Calculated volume per atom and density of crystals of two elements

The following table contains the volume per atom and density of 15 crystals of two elements. These values were obtained by calculation with MACE-MPA-0, run in MACE 0.3.16. No calculation was needed for the mean atomic mass, which was derived from the formula of each crystal.

| crystal | structure | volume per atom (Å³) | density (g/cm³) | mean atomic mass (u) |
|---|---|---|---|---|
| SrSi2 | P4_132 | 23.27 | 3.42 | 47.93 |
| BePd | CsCl type | 11.33 | 8.46 | 57.72 |
| Si2Sn | P-3m1 | 24.75 | 3.91 | 58.29 |
| K2Te | antifluorite | 46.36 | 2.46 | 68.60 |
| SiGe15 | Pm | 23.27 | 4.99 | 69.85 |
| Cu5Sn | P-6m2 | 14.76 | 8.18 | 72.74 |
| Ag2S | antifluorite | 20.29 | 6.76 | 82.60 |
| NbAs | WC type | 17.56 | 7.94 | 83.91 |
| Ru3Mo | Fm-3m | 14.81 | 11.19 | 99.79 |
| NiSb3 | Im-3 | 24.77 | 7.11 | 105.99 |
| ZrSb2 | Fddd | 22.99 | 8.06 | 111.58 |
| OsSe2 | Pa-3 | 17.90 | 10.77 | 116.06 |
| ScAu2 | I4/mmm | 18.82 | 12.91 | 146.30 |
| CuPt3 | P4/mmm | 14.77 | 18.24 | 162.20 |
| Ni2Ir7 | P-31m | 13.85 | 19.49 | 162.55 |

No crystal in the table exceeded K2Te in volume per atom (46.36 Å³), and none fell below BePd (11.33 Å³). On the whole, where the volume per atom was larger, the density was lower. Compared with Cu5Sn, ScAu2 had a larger volume per atom, 18.82 Å³ against 14.76 Å³, and yet a higher density, 12.91 g/cm³ against 8.18 g/cm³, contrary to the tendency. Although each atom of ScAu2 took up more volume, ScAu2 was denser than Cu5Sn. This was because its average atomic mass, 146.30 u, was higher than that of Cu5Sn, 72.74 u. Another such case was found for CuPt3 and BePd. Of the two, CuPt3 had the larger volume per atom, at 14.77 Å³ compared with 11.33 Å³ for BePd, but its density was higher, at 18.24 g/cm³ against 8.46 g/cm³. The higher density of CuPt3 compared with BePd came from mass, not packing. Its atoms were heavier on average (162.20 u against 57.72 u), while its volume per atom was in fact the larger. The density of Cu5Sn was 8.18 g/cm³ and that of CuPt3 was 18.24 g/cm³, a clear difference, while their volume per atom was nearly equal at 14.76 Å³ and 14.77 Å³.